# Films with (11-20) faces that contain tellurium: surface energy and electron affinity

This table lists the surface energy and electron affinity of 17 films with (11-20) faces that contain tellurium, as calculated with PBE in the unnamed plane-wave code.

```json
[
  {"crystal": "CdSnTe3(11-20)", "crystal structure": "R3m", "film": "8.9 Å", "surface energy (J/m²)": -0.01, "electron affinity (eV)": 4.032},
  {"crystal": "AlAgTe2(11-20)", "crystal structure": "R-3m", "film": "4.1 Å", "surface energy (J/m²)": 0.00, "electron affinity (eV)": 3.385},
  {"crystal": "Hg5Te2S3(11-20)", "crystal structure": "R3m", "film": "8.8 Å", "surface energy (J/m²)": 0.04, "electron affinity (eV)": 4.380},
  {"crystal": "Hg5Te3Se2(11-20)", "crystal structure": "R3m", "film": "4.6 Å", "surface energy (J/m²)": 0.06, "electron affinity (eV)": 4.008},
  {"crystal": "Zn2Hg2TeSe2S(11-20)", "crystal structure": "R3m", "film": "4.3 Å", "surface energy (J/m²)": 0.07, "electron affinity (eV)": 3.936},
  {"crystal": "Zn2Hg3Te3Se2(11-20)", "crystal structure": "R3m", "film": "8.9 Å", "surface energy (J/m²)": 0.09, "electron affinity (eV)": 4.318},
  {"crystal": "CdHgTeS(11-20)", "crystal structure": "R3m", "film": "8.9 Å", "surface energy (J/m²)": 0.10, "electron affinity (eV)": 4.440},
  {"crystal": "CdHgTeSe(11-20)", "crystal structure": "P3m1", "film": "11.4 Å", "surface energy (J/m²)": 0.12, "electron affinity (eV)": 4.393},
  {"crystal": "CdTe(11-20)", "crystal structure": "wurtzite", "film": "9.3 Å", "surface energy (J/m²)": 0.17, "electron affinity (eV)": 3.850},
  {"crystal": "GeSn2Te2Se(11-20)", "crystal structure": "P3m1", "film": "8.7 Å", "surface energy (J/m²)": 0.19, "electron affinity (eV)": 3.994},
  {"crystal": "Be3CdTe2S2(11-20)", "crystal structure": "R3m", "film": "3.9 Å", "surface energy (J/m²)": 0.19, "electron affinity (eV)": 3.294},
  {"crystal": "CaTiTeO2(11-20)", "crystal structure": "P3m1", "film": "7.3 Å", "surface energy (J/m²)": 0.23, "electron affinity (eV)": 3.304},
  {"crystal": "Zn2Cd2Te3Se(11-20)", "crystal structure": "R3m", "film": "6.7 Å", "surface energy (J/m²)": 0.24, "electron affinity (eV)": 3.844},
  {"crystal": "MgZn2Te3(11-20)", "crystal structure": "P3m1", "film": "8.9 Å", "surface energy (J/m²)": 0.24, "electron affinity (eV)": 3.483},
  {"crystal": "Mg2Cd2TeSe3(11-20)", "crystal structure": "P3m1", "film": "8.8 Å", "surface energy (J/m²)": 0.26, "electron affinity (eV)": 3.977},
  {"crystal": "GeTe(11-20)", "crystal structure": "R3m", "film": "10.6 Å", "surface energy (J/m²)": 0.28, "electron affinity (eV)": 4.197},
  {"crystal": "CdPbTe2(11-20)", "crystal structure": "R-3m", "film": "11.2 Å", "surface energy (J/m²)": 0.29, "electron affinity (eV)": 4.553}
]
```

Of all entries, CdPbTe2(11-20) has the largest electron affinity, at 4.553 eV, and Be3CdTe2S2(11-20) the smallest, at 3.294 eV. For this set of crystals, surface energy and electron affinity vary without any clear connection.